**Outward shift of the neighbours, defect formation energy and density of states near the Fermi level of point defects in crystals that contain palladium**

For 8 point defects in crystals that contain palladium, the outward shift of the neighbours, defect formation energy and density of states near the Fermi level were calculated with the unnamed plane-wave code at the PBEsol level and are given in the table.

```
crystal      crystal structure                                                             defect  mean outward shift of neighbours (Å)  defect formation energy (eV)  DOS within 0.4 eV of the Fermi level (states/eV per atom)
Sc2Al3Pd3                P-4m2  Al-on-Pd antisite (next to 6 Al, 2 Pd and 4 Sc), cell of 32 atoms                                   0.0                           0.3                                                       0.66
PdPtGe2                   P2_1                  Pt-on-Ge antisite (7-fold site), cell of 32 atoms                                   0.1                           0.2                                                       0.36
Co5Pd                       Cm                  Pd-on-Co antisite (site 2 of 5), cell of 36 atoms                                   0.0                           0.3                                                       0.92
Ni3PdSi2Ge2                 Pm                                       Pd vacancy, cell of 31 atoms                                  -0.1                           2.0                                                       0.31
NiPd                      C2/m        Pd-on-Ni antisite (next to 7 Ni and 5 Pd), cell of 24 atoms                                   0.0                           0.0                                                       1.43
FePd3               Cu3Au type                                       Pd vacancy, cell of 31 atoms                                   0.0                           1.7                                                       0.96
PdPt3Si4                    Pm                                       Pd vacancy, cell of 31 atoms                                  -0.1                           1.8                                                       0.25
LaScPd6                 P4/mmm                                       La vacancy, cell of 31 atoms                                  -0.1                           5.0                                                       0.69
```

- The defect formation energy is highest for the La vacancy in LaScPd6 (5.0 eV) and lowest for the Pd-on-Ni antisite in NiPd (0.0 eV).
- The outward shift of the neighbours and the defect formation energy tend to change in opposite directions: crystals with a larger outward shift of the neighbours mostly have a lower defect formation energy.
- The trend is broken by the Pt-on-Ge antisite in PdPtGe2 and the Pd-on-Ni antisite in NiPd. With 0.1 Å, the Pt-on-Ge antisite in PdPtGe2 has a larger outward shift of the neighbours than the Pd-on-Ni antisite in NiPd with 0.0 Å, but the defect formation energy of the Pt-on-Ge antisite in PdPtGe2 (0.2 eV) is higher than that of the Pd-on-Ni antisite in NiPd (0.0 eV).